### Surface energy and mean nearest-neighbour distance of films with (10-10) faces

The table below lists the surface energy and mean nearest-neighbour distance of 10 films with (10-10) faces, all calculated with PBEsol in the unnamed code.

| crystal | crystal structure | film | surface energy (J/m²) | mean nearest-neighbour distance (Å) |
|---|---|---|---|---|
| Al2Ga3InSb6(10-10) | P31m | 19.7 Å | 0.5 | 2.65 |
| Al2Ru(10-10) | CdI2 type | 14.8 Å | 1.8 | 2.51 |
| ZrSiC2(10-10) | P6_3mc | 14.3 Å | 1.0 | 1.94 |
| GaIn5N6(10-10) | P31m | 10.4 Å | 1.5 | 2.04 |
| Sr3P2(10-10) | P-3m1 | 8.8 Å | 1.1 | 2.91 |
| Ru(10-10) | hcp | 9.3 Å | 3.4 | 2.59 |
| MgZnSe2(10-10) | R-3m | 6.6 Å | 0.5 | 2.41 |
| CoCuSn2(10-10) | P-3m1 | 3.4 Å | 1.2 | 2.50 |
| AgPtBi2(10-10) | P-3m1 | 11.5 Å | 0.7 | 2.78 |
| K2TiF6(10-10) | P-3m1 | 4.9 Å | 0.2 | 2.06 |

For these crystals, the mean nearest-neighbour distance does not rise or fall in any regular way with the surface energy. The mean nearest-neighbour distance is largest for Sr3P2(10-10), at 2.91 Å, and smallest for ZrSiC2(10-10), at 1.94 Å.